### Volume per atom and density of states near the Fermi level of crystals that contain aluminium, calculated values

For 8 crystals that contain aluminium, we calculated the volume per atom and density of states near the Fermi level with PBEsol+U, using VASP. The results are given below.

```
crystal             volume per atom (Å³)  DOS within 0.2 eV of the Fermi level (states/eV per atom)
VAlSe3 (R32)                       20.48                                                       0.06
ScAl (CsCl type)                   18.73                                                       0.41
TiAl (CsCl type)                   15.72                                                       1.16
MnAl (CsCl type)                   12.37                                                       1.02
AlIrBi2O6 (P4/mmm)                 11.54                                                       0.27
TiAlBi2O6 (P4/mmm)                 11.46                                                       0.27
AlRuBi2O6 (P4/mmm)                 11.34                                                       0.37
La2AlRuO6 (Fm-3m)                  11.34                                                       0.43
```

Ordering the crystals by volume per atom does not produce a recognizable trend in the density of states near the Fermi level. Crystals that contain oxygen, 4 in number, have a mean density of states near the Fermi level of 0.34 states/eV per atom, whereas the others have one of 0.66 states/eV per atom.